Calculated ionisation energy and minimum direct gap of films with (010) faces

The following table gathers 11 films with (010) faces, together with their ionisation energy and minimum direct gap as calculated at the HSE06@PBE level in GPAW. All calculations start from structures that were relaxed with PBE in a previous step.

| crystal | crystal structure | film | ionisation energy (eV) | minimum direct gap (eV) |
|---|---|---|---|---|
| ZnSb(010) | Pbca | 11.7 Å | 4.72 | 1.11 |
| SiGe(010) | Pmm2 | 21.8 Å, H-capped | 4.82 | 1.50 |
| SnS(010) | Pnma | 4.0 Å | 5.50 | 1.97 |
| Al4SbAsP2(010) | Cm | 4.1 Å | 6.08 | 2.76 |
| Ga2Se3(010) | Cc | 6.0 Å | 6.21 | 2.48 |
| MgZn2CdO4(010) | Cm | 6.8 Å | 7.23 | 2.99 |
| In2O3(010) | Pbcn | 8.4 Å | 7.64 | 1.52 |
| ZrGeO4(010) | Cmmm | 10.1 Å | 8.23 | 2.56 |
| MgHf2O5(010) | Cmcm | 10.4 Å | 8.41 | 5.20 |
| GeSnO4(010) | P2_12_12 | 5.1 Å | 8.76 | 2.24 |
| SiO2(010) | Pna2_1 | 14.3 Å | 9.46 | 5.65 |

If you plot the ionisation energy against the minimum direct gap, most points follow a rising trend, so a larger minimum direct gap usually means a higher ionisation energy. Contrary to this tendency, MgZn2CdO4(010) has a larger minimum direct gap than GeSnO4(010) (2.99 eV against 2.24 eV), while its ionisation energy is lower (7.23 eV against 8.76 eV). Compare also Al4SbAsP2(010) with In2O3(010). Although Al4SbAsP2(010) has the larger minimum direct gap, 2.76 eV as opposed to 1.52 eV, the ionisation energy of Al4SbAsP2(010) is lower: 6.08 eV against 7.64 eV for In2O3(010). SiGe(010) and In2O3(010) have nearly equal minimum direct gaps, 1.50 eV and 1.52 eV, yet quite different ionisation energies, 4.82 eV and 7.64 eV. Grouping the crystals gives the following means for the minimum direct gap: 3.36 eV for the 6 that contain oxygen, and 1.96 eV for the remainder.